## Computed density, band gap and maximum atomic spin moment of selected crystals that contain chromium

Listed below are the density, band gap and maximum atomic spin moment of 12 crystals that contain chromium. All values were calculated at the r2SCAN+rVV10 level, with the unnamed code used throughout.

| crystal | structure | density (g/cm³) | band gap (eV) | max. spin moment of an atom (μB) |
|---|---|---|---|---|
| CrN | I4/mmm | 6.2 | 0.0 | 2.292 |
| Cr3AlCd2S8 | R-3m | 4.1 | 1.5 | 2.782 |
| CrClO | Pmmn | 3.6 | 1.6 | 2.435 |
| VCrB4 | Pmma | 5.2 | 0.0 | 2.066 |
| CrAl3Cd2S8 | R-3m | 3.8 | 1.8 | 2.757 |
| CrAlCl2O2 | Pmm2 | 3.3 | 2.0 | 2.395 |
| Cr2SiGeSe6 | R3 | 5.1 | 1.2 | 2.964 |
| CrH2O2 | Cmc2_1 | 3.2 | 1.2 | 3.030 |
| Rb3Cr2Cl9 | P6_3/mmc | 3.1 | 2.4 | 2.635 |
| VCrP2Se8 | C2 | 4.6 | 0.2 | 2.883 |
| CrAlCdS4 | Imma | 3.9 | 1.7 | 2.771 |
| ZnCr2S4 | spinel | 4.0 | 0.9 | 2.756 |

The extremes of the maximum atomic spin moment are given by CrH2O2 with 3.030 μB at the upper end and by VCrB4 with 2.066 μB at the lower end. No clear relation between the density and the maximum atomic spin moment is apparent in this table.